# Crystals that contain silicon: density and mean nearest-neighbour distance

This table covers 11 crystals that contain silicon. It gives their density and mean nearest-neighbour distance, calculated with PET-OMat-S. The program was UPET 0.3.1. Mean atomic mass comes from the chemical formula alone, not from the calculations.

| crystal | mean atomic mass (u) | density (g/cm³) | mean nearest-neighbour distance (Å) |
|---|---|---|---|
| La5Si5I3 (C2/m) | 93.51 | 5.270 | 2.88 |
| ZrHf3Si4 (Pmmm) | 92.38 | 8.574 | 2.71 |
| LaInPtSi2 (Pmm2) | 101.00 | 8.163 | 2.66 |
| MgAg2SiTe4 (I-4) | 97.32 | 5.052 | 2.66 |
| ZrVSi4 (F222) | 42.42 | 4.771 | 2.57 |
| Si3Sn2 (R-3m) | 64.33 | 4.086 | 2.52 |
| HfNiPd2Si4 (Pm) | 70.30 | 7.705 | 2.46 |
| NiPtSiGe (Pmc2_1) | 88.62 | 10.132 | 2.37 |
| CrCoSi2 (P2_1) | 41.77 | 5.987 | 2.31 |
| NbSi4C5 (P3m1) | 26.53 | 3.910 | 1.92 |
| Gd2WSiO8 (I-4) | 54.53 | 7.327 | 1.86 |

The mean atomic mass and the mean nearest-neighbour distance tend to rise together. A higher mean atomic mass usually comes with a larger mean nearest-neighbour distance. Not every pair fits. For NiPtSiGe the mean atomic mass is 88.62 u and the mean nearest-neighbour distance is 2.37 Å. For ZrVSi4 they are 42.42 u and 2.57 Å. The mean nearest-neighbour distance of NiPtSiGe is smaller, although its mean atomic mass is higher. The largest mean nearest-neighbour distance belongs to La5Si5I3, at 2.88 Å. The smallest mean nearest-neighbour distance belongs to Gd2WSiO8, at 1.86 Å.